### Mean nearest-neighbour distance and net spin moment per atom across sheets that contain bromine

Here are 9 sheets that contain bromine with their mean nearest-neighbour distance and net spin moment per atom. The values come from PBEsol calculations run in GPAW.

| crystal | mean nearest-neighbour distance (Å) | net moment per atom (μB) |
|---|---|---|
| TaVAs2Br2 | 2.5278 | 0.18 |
| CuBr2 | 2.5427 | 0.31 |
| TiCoBr2O2 | 2.1295 | 0.49 |
| NiIBr | 2.5829 | 0.67 |
| ZnFePBr | 2.3774 | 0.72 |
| Cr2Br3Cl3 | 2.3843 | 0.75 |
| Cr3CoS4Br4 | 2.3471 | 0.75 |
| FeNiI2Br2 | 2.5974 | 1.00 |
| Cr4S3Br4O | 2.2831 | 1.00 |

For the 3 crystals that contain chromium, the mean net spin moment per atom is 0.83 μB. For all the others it is 0.56 μB. There's no clear trend linking the mean nearest-neighbour distance to the net spin moment per atom among these crystals.